The density and mean nearest-neighbour distance below were calculated for 13 crystals of two elements with Vashishta, using LAMMPS. The mean atomic mass follows from the formula alone and was not calculated.

```
crystal	density (g/cm³)	mean atomic mass (u)	mean nearest-neighbour distance (Å)
InP (wurtzite)	4.7	72.90	2.5533
SiO2 (P6_522)	1.9	20.03	1.6010
SiO2 (I-4m2)	1.6	20.03	1.5918
SiO2 (P6_422)	2.5	20.03	1.5949
SiC (wurtzite)	3.3	20.05	1.8762
SiC (P3m1)	3.2	20.05	1.8843
InP (zinc blende)	4.8	72.90	2.5411
SiO2 (P2_1)	2.3	20.03	1.5951
InP (P4_2/mnm)	4.4	72.90	2.5585
SiC (zinc blende)	3.2	20.05	1.8872
SiO2 (Fd-3m)	1.9	20.03	1.6137
SiO2 (P3_221)	2.6	20.03	1.5952
SiC (R3m)	3.2	20.05	1.8846
```

Crystals with a higher density mostly have a higher mean atomic mass as well. Crystals that contain indium (3 in the table) average 4.6 g/cm³ in density, the rest 2.6 g/cm³. The density ranges from 1.6 g/cm³ for SiO2 (I-4m2) to 4.8 g/cm³ for InP (zinc blende).